Maximum gap near the Fermi level and distance to the site's neighbours for chlorine-doped crystals

The data set covers 8 chlorine-doped crystals. Their maximum gap near the Fermi level and distance to the site's neighbours are computed values, from r2SCAN calculations run in VASP 6.6.1.

```
crystal    crystal structure                      defect  max. gap near the Fermi level (eV)  mean distance to neighbours (Å)
VTl3Se4                I-43m  Cl-doped, cell of 32 atoms                                1.26                            2.262
GeO2                  rutile  Cl-doped, cell of 24 atoms                                1.44                            2.275
SiC                   P6_3mc  Cl-doped, cell of 32 atoms                                1.52                            2.377
BeCd3SeS3                R3m  Cl-doped, cell of 32 atoms                                1.70                            2.218
Mg3TeSeS                Imm2  Cl-doped, cell of 30 atoms                                2.34                            2.690
Mg4Te3Se               P-4m2  Cl-doped, cell of 32 atoms                                2.52                            2.687
CsAg2Br3                Cmcm  Cl-doped, cell of 24 atoms                                2.63                            2.742
NaCa2TlI6               Amm2  Cl-doped, cell of 30 atoms                                3.84                            3.069
```

In most cases, the entries with a larger maximum gap near the Fermi level are also those with a larger distance to the site's neighbours. The trend does not hold for Cl-doped BeCd3SeS3 and Cl-doped GeO2. Although Cl-doped BeCd3SeS3 has the larger maximum gap near the Fermi level of the two (1.70 eV versus 1.44 eV), its distance to the site's neighbours of 2.218 Å is smaller than that of Cl-doped GeO2 (2.275 Å). Cl-doped NaCa2TlI6 has the largest maximum gap near the Fermi level of all entries, at 3.84 eV. At the other end is Cl-doped VTl3Se4, with 1.26 eV.